The table lists the band gaps of 8 crystals of space group Cm, which we calculate with WC in FLEUR MaX-R8.1. We relax the crystal structures with r2SCAN before these calculations. The formula alone gives the mean atomic mass, so this column is not a calculated result. WC tends to underestimate band gaps compared with measurement.

```
crystal	mean atomic mass (u)	band gap (eV)
CaMg3Se4	53.61	2.417
TaWMoP3	92.28	0.000
Zn2SeS	60.45	1.496
YScGa4N6	41.40	2.584
MgZn3O4	35.56	1.260
Cd2SeS	83.96	0.662
TaWSi2Ge2	94.37	0.000
Hg2SeS	128.05	0.000
```

The series Zn2SeS 1.496 eV, Cd2SeS 0.662 eV, Hg2SeS 0.000 eV replaces one element by the next one down the group, and each step lowers the band gap. Sorting the rows by band gap shows that the mean atomic mass mostly drops along the way, so a larger band gap tends to mean a lower mean atomic mass. The tendency does not hold for CaMg3Se4 and MgZn3O4. Although CaMg3Se4 has the larger band gap of the two, 2.417 eV against 1.260 eV, its mean atomic mass of 53.61 u is higher than the 35.56 u of MgZn3O4.